PBEsol calculations in VASP 6.6.1 give the elastic constant C44, longitudinal speed of sound and lattice parameter a shown below for 7 crystals of space group Pm-3n.

```
crystal	C44 (GPa)	longitudinal speed of sound (km/s)	a (Å)
W3Si	122.23	5.5	4.904
V3Ir	111.68	6.4	4.730
Cr3Ge	133.00	7.4	4.527
AlW3	124.64	5.5	4.958
PtMo3	61.08	5.7	4.957
Nb3Sb	77.72	5.8	5.234
Cr3Si	154.30	8.5	4.464
```

A higher elastic constant C44 mostly goes with a smaller lattice parameter a. One case against the tendency is AlW3 versus V3Ir: elastic constant C44 124.64 GPa against 111.68 GPa, but lattice parameter a 4.958 Å against 4.730 Å, so the lattice parameter a of AlW3 is larger.